We ran rev-vdW-DF2 calculations in CP2K 2026.2 for 15 point defects in crystals that contain sulfur. The table shows the resulting defect formation energy and density of states near the Fermi level.

\begin{tabular}{lrrrr}
\hline
crystal & crystal structure & defect & defect formation energy (eV) & DOS within 0.4 eV of the Fermi level (states/eV per atom) \\
\hline
HfNbS4 & P-3m1 & Hf vacancy, cell of 23 atoms & 8.5 & 0.7 \\
ZrSeS & P6\_3mc & Se-on-Zr antisite, cell of 24 atoms & 4.7 & 0.2 \\
TiPtS4 & P-3m1 & Pt vacancy, cell of 23 atoms & 4.0 & 0.4 \\
Ta2ReWS8 & Pmm2 & S vacancy (next to 2 Ta and 1 W), cell of 23 atoms & 3.3 & 0.2 \\
HfWSe2S2 & P3m1 & Se vacancy (next to 3 Hf), cell of 23 atoms & 2.2 & 0.2 \\
Pt2TeSeS2 & P3m1 & S-on-Pt antisite (next to 3 S and 3 Se), cell of 24 atoms & 1.8 & 0.3 \\
TiPtSe2S2 & P-3m1 & S-on-Pt antisite, cell of 24 atoms & 1.3 & 0.4 \\
Sn2TeSe2S & Pm & S vacancy, cell of 23 atoms & 1.1 & 0.4 \\
TaWSe2S2 & P-6m2 & W-on-Ta antisite, cell of 24 atoms & 0.7 & 0.3 \\
NbWS4 & Pmma & W-on-Nb antisite, cell of 24 atoms & 0.7 & 0.4 \\
Ta2PdS6 & C2/m & Pd interstitial, cell of 28 atoms & 0.2 & 0.2 \\
ReMoSn2S8 & Pmm2 & Sn-on-S antisite (next to 1 Mo and 2 Sn), cell of 24 atoms & 0.0 & 0.3 \\
NbS2 & P6\_3/mmc & B interstitial, cell of 25 atoms & -0.1 & 0.5 \\
Pt4TeSe3S4 & Cm & S-on-Se antisite (site 3 of 3), cell of 24 atoms & -0.1 & 0.2 \\
TaS2 & P6\_3/mmc & H interstitial, cell of 25 atoms & -0.5 & 0.5 \\
\hline
\end{tabular}

The density of states near the Fermi level does not tell you much about the defect formation energy here. We see no clear trend. The defect formation energy spans from -0.5 eV for the H interstitial in TaS2 to 8.5 eV for the Hf vacancy in HfNbS4. The defects are neutral. Their energies are for atoms exchanged with the pure elements.